# Crystals that contain oxygen: formation energy, elastic constant C44 and volume per atom

The table below lists the formation energy, elastic constant C44 and volume per atom of 11 crystals that contain oxygen, all calculated with PBEsol in VASP.

| crystal | formation energy (eV/atom) | C44 (GPa) | volume per atom (Å³) |
|---|---|---|---|
| LaClO (P4/nmm) | −3.2688 | 32.8 | 18.9 |
| SrCaTi2O6 (P4/mmm) | −3.2501 | 102.2 | 11.6 |
| Ba2ZrSnO6 (Fm-3m) | −2.9125 | 88.6 | 14.3 |
| MgZrAl2O6 (P4/mmm) | −2.7989 | 97.8 | 9.5 |
| PbTiO3 (P4mm) | −2.4171 | 56.5 | 12.6 |
| Sr2GaSbO6 (Fm-3m) | −2.3378 | 105.7 | 12.2 |
| K2NbSbO6 (Fm-3m) | −2.1680 | 97.9 | 12.6 |
| K3Mo2ClO7 (P6_3/mmc) | −2.0999 | 8.6 | 18.2 |
| BaSn2PbO6 (P4/mmm) | −1.8830 | 84.9 | 13.8 |
| Na2TeO3 (P-3) | −1.5102 | 9.4 | 15.0 |
| LiCu3O2 (R-3m) | −0.7639 | 9.5 | 12.4 |

There is a general tendency for the volume per atom to be smaller in crystals whose elastic constant C44 is higher. Exceptions exist. Take Ba2ZrSnO6: its elastic constant C44, 88.6 GPa, is higher than that of LiCu3O2, 9.5 GPa. Yet its volume per atom, 14.3 Å³, is larger than that of LiCu3O2, 12.4 Å³. These results do not show which of the crystals can be made, and some of them have only ever existed on paper.